Using UPET at the PET-OMat-S level, we calculated the mean nearest-neighbour distance and formation energy of 9 crystals that contain gallium. The results are tabulated below.

\begin{tabular}{lrrr}
\hline
crystal & structure & mean nearest-neighbour distance (Å) & formation energy (eV/atom) \\
\hline
GaFeMo & I4mm & 2.5230 & -0.070 \\
Ga2SbAsP2 & Imm2 & 2.4739 & -0.085 \\
AlGa4SbAs4 & Imm2 & 2.5172 & -0.306 \\
AlGa2In3N6 & P3m1 & 2.0124 & -0.310 \\
AlGaIn2P4 & P3m1 & 2.4495 & -0.342 \\
YGa2InN4 & Cm & 2.1130 & -0.343 \\
Ga8SbP7 & Cm & 2.3937 & -0.354 \\
CaGaGeH & P3m1 & 2.1054 & -0.431 \\
Sc3GaInN5 & Cm & 2.2127 & -1.093 \\
\hline
\end{tabular}

Crystals with a larger mean nearest-neighbour distance generally have a higher formation energy as well, although the trend is not without exceptions. Compare Ga8SbP7 with AlGa2In3N6: the former has the larger mean nearest-neighbour distance, at 2.3937 Å against 2.0124 Å, but its formation energy of −0.354 eV/atom is lower than the −0.310 eV/atom of AlGa2In3N6.